# Calculated shear modulus, elastic constant C13 and bulk modulus for crystals of three elements

Calculated shear modulus, elastic constant C13 and bulk modulus for 11 crystals of three elements. Method PET-MAD-S 1.6, program UPET.

```
crystal          shear modulus (GPa)  C13 (GPa)  bulk modulus (GPa)
Cd5Te4Se (I-4)                  13.0      34.42               39.27
Pb2NCl (R-3m)                   14.9      46.42               58.92
Sr2ClF3 (R3m)                   20.4      28.36               46.30
CdPb3S4 (R-3m)                  22.8      47.87               60.77
ZnGeAs2 (I-42d)                 39.0      47.77               64.81
Si12Ge3Sn (R3m)                 48.6      38.84               79.62
ZrMoSi2 (R-3m)                  54.3     117.93              135.99
TiVZn6 (P4/mmm)                 55.9      86.26              107.06
HfMoC (P31m)                   111.5     150.24              222.35
HfRuC (P-62m)                  136.0     150.20              244.99
ZrHf5N6 (P-62m)                177.1      90.44              214.96
```

Range of elastic constant C13: from 28.36 GPa for Sr2ClF3 to 150.24 GPa for HfMoC. Where the bulk modulus is higher, the elastic constant C13 is mostly higher too. Si12Ge3Sn and CdPb3S4 go against the trend. Bulk modulus: 79.62 GPa and 60.77 GPa. Elastic constant C13: 38.84 GPa and 47.87 GPa, so the elastic constant C13 of Si12Ge3Sn is lower. Crystals that contain hafnium: 3, mean elastic constant C13 130.29 GPa. All others: mean 55.98 GPa.